### Table of densities of states near the Fermi level for crystals that contain nickel

The table lists the densities of states near the Fermi level of 14 crystals that contain nickel, calculated with r2SCAN+SOC in VASP. Prior to these calculations, the structures had been relaxed with r2SCAN. The column of mean atomic mass is derived from the chemical formula alone.

```
crystal             mean atomic mass (u)  DOS within 0.2 eV of the Fermi level (states/eV per atom)
NiAu (CsCl type)                     128                                                       1.21
NiPt (P4/mmm)                        127                                                       1.03
Ni4W (I4/m)                           84                                                       0.86
InNi3 (P6_3/mmc)                      73                                                       0.84
NiAs (NiAs type)                      67                                                       0.50
AlNi4Ge3 (Im-3m)                      60                                                       0.38
CoNi (CsCl type)                      59                                                       1.12
FeNi3 (Cu3Au type)                    58                                                       0.58
FeNi (P4/mmm)                         57                                                       0.64
CoNi2Mo2Si4 (P3m1)                    53                                                       0.43
Al4Ni3Rh (P4/mmm)                     48                                                       0.49
V2CoNi2Si4 (P3m1)                     43                                                       0.42
Al4CoNi3 (P4/mmm)                     43                                                       0.36
CaNiO2 (P4/mmm)                       33                                                       0.48
```

The density of states near the Fermi level and the mean atomic mass tend to rise together, with a higher density of states near the Fermi level usually accompanied by a higher mean atomic mass. One departure from this is found for Al4Ni3Rh compared with AlNi4Ge3. The density of states near the Fermi level is higher for Al4Ni3Rh (0.49 states/eV per atom against 0.38 states/eV per atom), but the mean atomic mass is lower (48 u against 60 u). For NiAu, a density of states near the Fermi level of 1.21 states/eV per atom is obtained, the highest in the table. The lowest, 0.36 states/eV per atom, is obtained for Al4CoNi3.